We compute the formation energy, density and mean nearest-neighbour distance of 18 crystals that contain iron with PBEsol, using VASP, and collect the results in the table below. The mean atomic mass column reflects the composition only and is not a result of the calculations.

| crystal | structure | formation energy (eV/atom) | density (g/cm³) | mean atomic mass (u) | mean nearest-neighbour distance (Å) |
|---|---|---|---|---|---|
| Fe3NiAs4 | Pm | −0.33 | 8.4 | 65.74 | 2.30 |
| AlFe3AuB7 | Pm | −0.07 | 7.1 | 38.93 | 1.93 |
| DyFePd4 | P-6m2 | −0.34 | 10.5 | 107.34 | 2.67 |
| NaLiFe2F6 | Amm2 | −2.22 | 4.0 | 25.56 | 2.07 |
| Fe4Co6NiPt | Fmm2 | 0.01 | 10.3 | 69.23 | 2.45 |
| MnFeB2 | I-4m2 | −0.50 | 6.9 | 33.10 | 1.96 |
| Fe6PtGe | P4/mmm | −0.08 | 10.6 | 75.35 | 2.50 |
| Fe2Co3Ni3 | P4mm | −0.04 | 9.1 | 58.07 | 2.45 |
| MnFe3Co2 | P4/mmm | 0.03 | 8.7 | 56.72 | 2.41 |
| Fe5Pt | P-3m1 | 0.12 | 10.7 | 79.05 | 2.50 |
| Al3FeNi2 | P-3m1 | −0.57 | 6.1 | 42.36 | 2.45 |
| FePdSi4 | R-3m | −0.39 | 5.4 | 45.77 | 2.31 |
| FeCoP | P-62m | −0.64 | 7.7 | 48.58 | 2.19 |
| MnFeCo | Cmmm | 0.08 | 8.7 | 56.57 | 2.41 |
| MnFePd6 | Fm-3m | −0.14 | 11.0 | 93.66 | 2.71 |
| Fe3CoNiPt | Pm | −0.03 | 11.3 | 80.04 | 2.42 |
| Fe3Ni2 | Immm | 0.02 | 8.7 | 56.98 | 2.42 |
| Mn3Fe13 | P4/mmm | 0.04 | 8.6 | 55.67 | 2.40 |

The mean atomic mass and the mean nearest-neighbour distance follow a common trend: where the mean atomic mass is higher, the mean nearest-neighbour distance is usually larger too. Compared with Al3FeNi2, Fe3NiAs4 has a higher mean atomic mass (65.74 u against 42.36 u), yet a smaller mean nearest-neighbour distance (2.30 Å against 2.45 Å), contrary to the trend.